A table of crystals of space group R-3m with their longitudinal speed of sound and Grüneisen parameter

We list below the longitudinal speed of sound and Grüneisen parameter of 7 crystals of space group R-3m. None of these numbers is measured: all come from PBEsol calculations run in VASP.

\begin{tabular}{lrr}
\hline
crystal & longitudinal speed of sound (km/s) & Grüneisen parameter at 300 K \\
\hline
TlBiTe2 & 2.8 & 1.64 \\
SnPbTe2 & 3.4 & 2.02 \\
LiYTe2 & 3.5 & 1.60 \\
LiInSe2 & 3.9 & 1.62 \\
Sr2BrN & 4.4 & 1.54 \\
TaV2B6 & 8.9 & 1.61 \\
ZrNb2B6 & 9.3 & 1.55 \\
\hline
\end{tabular}

The Grüneisen parameter is largest for SnPbTe2, at 2.02, and smallest for Sr2BrN, at 1.54. In most of the table, the longitudinal speed of sound falls as the Grüneisen parameter rises, so that a larger Grüneisen parameter tends to come with a lower longitudinal speed of sound. One exception: SnPbTe2 has a larger Grüneisen parameter than TlBiTe2 (2.02 against 1.64), while its longitudinal speed of sound is higher (3.4 km/s against 2.8 km/s). Of the crystals in the table, 3 contain tellurium. Their mean Grüneisen parameter is 1.75, while that of the others is 1.58. A similar Grüneisen parameter does not guarantee a similar longitudinal speed of sound. LiYTe2 has 1.60 and TaV2B6 has 1.61, but their longitudinal speeds of sound are 3.5 km/s and 8.9 km/s.